## Reading a table of static permittivity, mean nearest-neighbour distance, density and electronic permittivity for crystals of three elements

We calculated the static permittivity, mean nearest-neighbour distance, density and electronic permittivity of 6 crystals of three elements with PBEsol, running the calculations in the unnamed code. The table gathers the results.

```
crystal  structure  static relative permittivity  mean nearest-neighbour distance (Å)  density (g/cm³)  electronic relative permittivity
YTa3O9        Pnma                          39.0                                1.989             8.59                             5.576
LaCS          C2/m                          17.0                                2.271             4.78                             7.127
SrMg2O3       Immm                          16.8                                2.123             4.20                             3.586
Al5As4P       Imm2                          11.3                                2.423             3.46                             9.263
SrAs2O6      P-31m                          10.3                                1.921             4.93                             3.535
Ca2BrF3        R3m                           7.6                                2.371             3.43                             2.725
```

As a rough rule, crystals with a larger mean nearest-neighbour distance tend to have a lower density. The trend breaks for YTa3O9 and SrAs2O6: YTa3O9 has a larger mean nearest-neighbour distance (1.989 Å, against 1.921 Å for SrAs2O6), but the density of YTa3O9 is higher, at 8.59 g/cm³ against 4.93 g/cm³.